# Crystals that contain sulfur: mean nearest-neighbour distance and band gap

Calculations with Quantum ESPRESSO at the PBEsol+D3(BJ) level furnish the mean nearest-neighbour distance and band gap of the 7 crystals that contain sulfur collected in the following table.

```
crystal            mean nearest-neighbour distance (Å)  band gap (eV)
HgS (P6_3mc)                                    2.5219           0.00
HgS (rock salt)                                 2.6976           0.00
CdS (zinc blende)                               2.5019           1.03
Zn4TeSe2S (P-42m)                               2.3838           1.06
CdS (wurtzite)                                  2.5013           1.11
CdZnS2 (P-4m2)                                  2.3550           1.44
Zn4Se3S (P-43m)                                 2.3502           1.52
```

- On the whole, crystals with a larger mean nearest-neighbour distance have a smaller band gap, though the tendency is not without exceptions.
- The tendency does not hold for CdS (wurtzite) and Zn4TeSe2S. Although the mean nearest-neighbour distance of CdS (wurtzite) is larger (2.5013 Å as against 2.3838 Å), its band gap of 1.11 eV is larger than the 1.06 eV of Zn4TeSe2S.
- The 3 crystals that contain zinc have a mean band gap of 1.34 eV, the remainder one of 0.54 eV.